Results for crystals with the fcc structure: calculated product of resistivity and mean free path and Drude plasma energy

Listed below are the product of resistivity and mean free path and Drude plasma energy of 12 crystals with the fcc structure, as obtained from calculations at the LDA (VWN) level with FLEUR MaX-R8.1. The crystal structures used in these calculations had previously been relaxed with PBEsol.

| crystal | resistivity × mean free path (×10⁻¹⁶ Ω m²) | Drude plasma energy (eV) |
|---|---|---|
| La | 6.97 | 6.037 |
| Tc | 3.41 | 10.685 |
| Y | 10.23 | 4.438 |
| Ir | 3.66 | 10.767 |
| Co | 4.46 | 7.388 |
| Ni | 3.84 | 7.184 |
| Pd | 4.03 | 7.499 |
| Li | 9.45 | 6.559 |
| Rh | 3.23 | 10.223 |
| Ag | 8.36 | 9.202 |
| Pt | 3.45 | 8.908 |
| Cu | 6.51 | 9.142 |

In the majority of cases, the crystals of larger product of resistivity and mean free path are those of lower Drude plasma energy. An exception is Ag. Its product of resistivity and mean free path (8.36 ×10⁻¹⁶ Ω m²) is larger than that of Ni (3.84 ×10⁻¹⁶ Ω m²), yet its Drude plasma energy, 9.202 eV, is higher than the 7.184 eV of Ni. Among the crystals in the table, Ir has the highest Drude plasma energy, at 10.767 eV, and Y has the lowest Drude plasma energy, at 4.438 eV.